# A table of lattice parameter a and lattice parameter b for crystals of space group Cmmm that contain selenium

Using the chgnet package with CHGNet 0.3.0, we calculated the lattice parameter a and lattice parameter b of 7 crystals of space group Cmmm that contain selenium. The results are tabulated here.

| crystal | a (Å) | b (Å) |
|---|---|---|
| HfSnSe4 | 8.9645 | 9.409 |
| SnPb3Se4 | 8.7003 | 12.358 |
| NbFeSe2O2 | 6.9006 | 9.181 |
| NbVSe4 | 8.7295 | 8.888 |
| TaVSe4 | 8.7069 | 8.922 |
| NbAlSe2O2 | 6.4120 | 8.927 |
| NbGaSe2O2 | 6.8991 | 9.130 |

Within this table, lattice parameter a gives little indication of lattice parameter b. Nearly the same lattice parameter a (8.7003 Å, 8.7295 Å) does not imply similar lattice parameter b, as SnPb3Se4 (12.358 Å) and NbVSe4 (8.888 Å) show.